Record of effective electron mass, band gap and mean nearest-neighbour distance for crystals that contain scandium

This entry records the effective electron mass, band gap and mean nearest-neighbour distance of 13 crystals that contain scandium. The values came from AM05 calculations run in SIESTA.

```
crystal      structure  electron mass (mₑ)  band gap (eV)  mean nearest-neighbour distance (Å)
SrScCuS3          Cmcm                0.73            0.9                                2.456
ScIn2Cu3O6        C2/m                0.59            1.1                                1.917
YScInN3           P3m1                0.45            1.1                                2.313
Sc2SeO2         I4/mmm                3.15            1.2                                2.274
ScAlGa3InN6         Cm                0.20            1.7                                1.958
ScNbO4            Cmmm                0.82            2.0                                1.996
ScTaO4           I-4m2                0.46            2.6                                1.988
Y2ScAlO6         P-6m2                0.90            3.1                                2.015
ScAl2InO6           Cm                0.38            3.2                                1.844
ScGaO3             R3c                0.48            3.7                                1.971
ScAlO3            R-3c                2.00            4.0                                1.915
ScBO3             R-3c                1.43            4.3                                1.533
YScAl2O6            R3                0.67            4.4                                1.974
```

The effective electron mass ranged from 0.20 mₑ for ScAlGa3InN6 up to 3.15 mₑ for Sc2SeO2. The effective electron mass and the band gap did not follow each other in any clear way here. Mean effective electron mass: 0.41 mₑ for the 4 crystals that contain indium, 1.18 mₑ for the others. Band gaps from AM05 are usually smaller than measured ones.